Each row of the table below is one of 8 crystals that contain strontium. The columns give the band gap, mean nearest-neighbour distance and density, which we calculated with revPBE in Quantum ESPRESSO 7.5.

| crystal | structure | band gap (eV) | mean nearest-neighbour distance (Å) | density (g/cm³) |
|---|---|---|---|---|
| SrTe | rock salt | 1.91 | 3.3940 | 4.6 |
| SrSe | rock salt | 2.41 | 3.1798 | 4.3 |
| SrS | rock salt | 2.69 | 3.0560 | 3.5 |
| SrMgS2 | R-3m | 2.83 | 2.7895 | 3.2 |
| SrSnS3 | Amm2 | 0.00 | 2.7109 | 3.8 |
| SrRh2P2 | I4/mmm | 0.00 | 2.5574 | 6.2 |
| SrTiO3 | cubic perovskite | 1.83 | 2.1448 | 4.9 |
| SrRu2PbO6 | Amm2 | 0.00 | 2.1253 | 7.7 |

When we sorted the crystals by band gap, the density mostly went the other way: where the band gap was larger, the density was usually lower. Not all crystals followed this. Compared with SrSnS3, SrTe had a larger band gap, 1.91 eV against 0.00 eV, and still a higher density, 4.6 g/cm³ against 3.8 g/cm³. We split the table into two groups. The 3 crystals that contain sulfur had a mean density of 3.5 g/cm³, and the rest had a mean of 5.5 g/cm³. Band gaps from revPBE usually fall below the measured values.